**Mean nearest-neighbour distance, layer spacing and interlayer binding energy of sheets that contain indium**

The table below lists the mean nearest-neighbour distance, layer spacing and interlayer binding energy of 7 sheets that contain indium, all calculated with PET-OMat-S+D3(BJ) in UPET 0.3.1.

| crystal | form | mean nearest-neighbour distance (Å) | layer spacing (Å) | binding energy of the two layers (J/m²) |
|---|---|---|---|---|
| InSe | turned 180°, Se over Se | 2.664 | 9.0663 | 0.190 |
| InTe | turned 180°, Te over In | 2.823 | 8.7390 | 0.308 |
| In2SeS | turned 180°, Se over In | 2.601 | 8.2233 | 0.297 |
| GaInSeS | parallel, Se over a hollow | 2.511 | 8.0061 | 0.298 |
| AlInO3 | turned 180°, O over O | 1.982 | 8.0038 | 0.216 |
| InS | turned 180°, S over a hollow | 2.537 | 7.9978 | 0.281 |
| GaInS2 | turned 180°, S over Ga | 2.446 | 7.9133 | 0.281 |

The layer spacing and the mean nearest-neighbour distance tend to rise together in this table, although not without exception. Not every pair follows this. The mean nearest-neighbour distance of InSe (2.664 Å) is smaller than that of InTe (2.823 Å), even though InSe has a larger layer spacing, 9.0663 Å against 8.7390 Å. The layer spacing of AlInO3 is 8.0038 Å, very close to the 7.9978 Å of InS. Their mean nearest-neighbour distance, on the other hand, is quite different, at 1.982 Å and 2.537 Å.